**Crystals that contain germanium compared by net spin moment per atom and density of states near the Fermi level**

The net spin moment per atom and density of states near the Fermi level of 10 crystals that contain germanium were calculated with PBE in FLEUR MaX-R8.1 and are gathered in the table that follows. All structures were first relaxed with PBEsol, and the properties were then calculated on those geometries.

```
crystal        structure  net moment per atom (μB)  DOS within 0.2 eV of the Fermi level (states/eV per atom)
Co4SiGe             R-3m                       0.2                                                        1.4
NiReGe      half-Heusler                       0.6                                                        1.4
Fe2Ge           P6_3/mmc                       1.2                                                        0.9
Co3Ge2             P-6m2                       0.4                                                        0.8
CoGe                R-3m                       0.1                                                        0.8
Ru2Ge3            I4/mmm                       0.2                                                        0.7
Fe3Ge         Cu3Au type                       1.6                                                        0.7
ZnCo2Ge          Heusler                       0.0                                                        0.7
CoPt5Si2Ge            Pm                       0.1                                                        0.5
MnPd2Ge          Heusler                       1.0                                                        0.5
```

The density of states near the Fermi level and the net spin moment per atom show no clear relation in this table. A mean net spin moment per atom of 0.2 μB is found for the 5 crystals that contain cobalt, compared with 0.9 μB for all other entries. The net spin moment per atom ranges from 0.0 μB for ZnCo2Ge to 1.6 μB for Fe3Ge.